### Calculated Poisson's ratio, transverse speed of sound, longitudinal speed of sound and formation energy of crystals of four elements

This table holds calculated Poisson's ratio, transverse speed of sound, longitudinal speed of sound and formation energy for 11 crystals of four elements. The method is PET-OMat-S, the program UPET.

| crystal | structure | Poisson's ratio | transverse speed of sound (km/s) | longitudinal speed of sound (km/s) | formation energy (eV/atom) |
|---|---|---|---|---|---|
| MgCdHgSe3 | P3m1 | 0.3471 | 1.65 | 3.414 | -0.6828 |
| FeCo3Si3Ge | R3 | 0.2717 | 3.81 | 6.805 | -0.4652 |
| TiTa2Nb2N5 | P-6m2 | 0.2279 | 4.48 | 7.555 | -1.2586 |
| FeNiPtW | P4mm | 0.3065 | 2.55 | 4.832 | -0.0720 |
| Be4CdSe4S | Imm2 | 0.2521 | 3.06 | 5.307 | -0.7562 |
| Li6VBr7Cl | I4mm | 0.2516 | 1.97 | 3.424 | -1.5583 |
| Mg3ZnCd2Te6 | P31m | 0.3292 | 1.73 | 3.426 | -0.6699 |
| Al2Ga3BN6 | P3m1 | 0.2313 | 5.15 | 8.711 | -0.8099 |
| SrTiMnSe4 | Imma | 0.3209 | 2.02 | 3.932 | -1.0180 |
| AlB3PN3 | Cm | 0.2749 | 5.56 | 9.980 | -0.6442 |
| AlIn4Sb2P3 | R3m | 0.2904 | 2.24 | 4.127 | -0.1436 |

Transverse speed of sound and Poisson's ratio tend to move in opposite directions, a higher transverse speed of sound mostly paired with a lower Poisson's ratio. One exception is FeNiPtW. Its transverse speed of sound is higher than that of Li6VBr7Cl, 2.55 km/s against 1.97 km/s, but its Poisson's ratio is higher, 0.3065 against 0.2516. Averaged over the 3 crystals that contain nitrogen, the Poisson's ratio is 0.2447, against 0.2962 for the others.